For 8 crystals that contain rubidium, the table gives the electronic permittivity and volume per atom as we calculate them with PBE, using VASP 6.6.1. The mean atomic mass does not come from the calculations: it follows from the formula.

| crystal | structure | electronic relative permittivity | mean atomic mass (u) | volume per atom (Å³) |
|---|---|---|---|---|
| RbAlF4 | P4/mbm | 2.0 | 31.4 | 14.54 |
| RbClO3 | R3m | 2.3 | 33.8 | 19.58 |
| RbBrO3 | R3m | 2.7 | 42.7 | 19.85 |
| Rb2SnF6 | P-3m1 | 2.1 | 44.8 | 18.23 |
| RbIO3 | R3m | 3.4 | 52.1 | 19.85 |
| RbKHgO2 | I4mm | 3.0 | 71.4 | 24.37 |
| Rb2CaZnBr6 | Fm-3m | 3.3 | 75.6 | 33.60 |
| CsRb2KI2Br2 | I-4m2 | 2.6 | 94.6 | 49.35 |

Of all entries, RbIO3 shows the highest electronic permittivity (3.4) and RbAlF4 the lowest electronic permittivity (2.0). We see electronic permittivity and volume per atom move together in most rows: a crystal with a higher electronic permittivity usually has a larger volume per atom. RbIO3 and CsRb2KI2Br2 go against this tendency: RbIO3 has the higher electronic permittivity (3.4 against 2.6), yet its volume per atom is smaller, 19.85 Å³ against 49.35 Å³. Down the group, the electronic permittivity grows step by step: RbClO3 2.3, RbBrO3 2.7, RbIO3 3.4.